# Computed effective hole mass, longitudinal speed of sound and shear modulus for a set of crystals that contain caesium

We report the effective hole mass, longitudinal speed of sound and shear modulus of 7 crystals that contain caesium. Every value results from a calculation with PBEsol in GPAW 26.7.0.

```json
[
  {"crystal": "CsLaTe2", "structure": "R-3m", "hole mass (mₑ)": 0.5, "longitudinal speed of sound (km/s)": 3.0, "shear modulus (GPa)": 14},
  {"crystal": "CsGaCl3", "structure": "Fm-3m", "hole mass (mₑ)": 0.6, "longitudinal speed of sound (km/s)": 3.4, "shear modulus (GPa)": 13},
  {"crystal": "Cs2Te3", "structure": "Cmc2_1", "hole mass (mₑ)": 0.6, "longitudinal speed of sound (km/s)": 2.3, "shear modulus (GPa)": 9},
  {"crystal": "Cs3CuGe4", "structure": "Pmmn", "hole mass (mₑ)": 0.4, "longitudinal speed of sound (km/s)": 2.6, "shear modulus (GPa)": 10},
  {"crystal": "CsSrBr2Cl", "structure": "Pm", "hole mass (mₑ)": 1.8, "longitudinal speed of sound (km/s)": 2.7, "shear modulus (GPa)": 7},
  {"crystal": "Cs2GaInSe4", "structure": "I-42m", "hole mass (mₑ)": 0.6, "longitudinal speed of sound (km/s)": 2.7, "shear modulus (GPa)": 12},
  {"crystal": "CsPbBr2Cl", "structure": "P4/mmm", "hole mass (mₑ)": 0.1, "longitudinal speed of sound (km/s)": 2.8, "shear modulus (GPa)": 9}
]
```

With 1.8 mₑ, CsSrBr2Cl reaches the largest effective hole mass of the set. CsPbBr2Cl marks the other end with 0.1 mₑ. In this set, the shear modulus does not follow the effective hole mass in any evident way.